### Calculated outward shift of the neighbours, defect formation energy and maximum atomic spin moment of point defects in crystals that contain potassium

Using GPAW 26.7.0, we computed the outward shift of the neighbours, defect formation energy and maximum atomic spin moment of 10 point defects in crystals that contain potassium at the PBEsol level. The results are listed in the table.

<table>
<tr><th>crystal</th><th>crystal structure</th><th>defect</th><th>mean outward shift of neighbours (Å)</th><th>defect formation energy (eV)</th><th>max. spin moment of an atom (μB)</th></tr>
<tr><td>K2NiF4</td><td>I4/mmm</td><td>F vacancy (next to 1 Ni), cell of 27 atoms</td><td>−0.12</td><td>4.7</td><td>1.575</td></tr>
<tr><td>RbKAl2F8</td><td>Cmmm</td><td>Al vacancy, cell of 23 atoms</td><td>0.02</td><td>16.3</td><td>0.410</td></tr>
<tr><td>K4SnTe4</td><td>P-43m</td><td>Sn vacancy, cell of 35 atoms</td><td>0.52</td><td>3.5</td><td>0.266</td></tr>
<tr><td>K3Na3B2S6</td><td>P-1</td><td>B-on-S antisite (site 1 of 3), cell of 28 atoms</td><td>0.23</td><td>5.6</td><td>0.075</td></tr>
<tr><td>K4NaCl5</td><td>I4/m</td><td>K vacancy, cell of 29 atoms</td><td>0.14</td><td>5.3</td><td>0.074</td></tr>
<tr><td>K4ZnAs2</td><td>R-3m</td><td>K vacancy (10-fold site), cell of 27 atoms</td><td>−0.11</td><td>1.8</td><td>0.051</td></tr>
<tr><td>K2GeF6</td><td>P-3m1</td><td>K vacancy, cell of 26 atoms</td><td>0.05</td><td>7.1</td><td>0.050</td></tr>
<tr><td>K3ZnH5</td><td>I4/mcm</td><td>K vacancy (10-fold site), cell of 35 atoms</td><td>0.15</td><td>3.4</td><td>0.046</td></tr>
<tr><td>KLiTe</td><td>P4/nmm</td><td>Li-on-Te antisite, +1.5% biaxial strain in the (001) plane, cell of 24 atoms</td><td>0.09</td><td>4.6</td><td>0.041</td></tr>
<tr><td>RbKMg2F6</td><td>P4/mmm</td><td>F vacancy (site 1 of 3), cell of 29 atoms</td><td>0.01</td><td>6.7</td><td>0.041</td></tr>
</table>

Within this set, the maximum atomic spin moment and the defect formation energy show no clear relation to each other. Values of the defect formation energy span the interval between 1.8 eV, found for the K vacancy in K4ZnAs2, and 16.3 eV, found for the Al vacancy in RbKAl2F8. The mean defect formation energy is 8.7 eV among the 4 crystals that contain fluorine and 4.0 eV among the remaining ones. Each defect is neutral, and its energy is stated for atoms exchanged with the pure elements.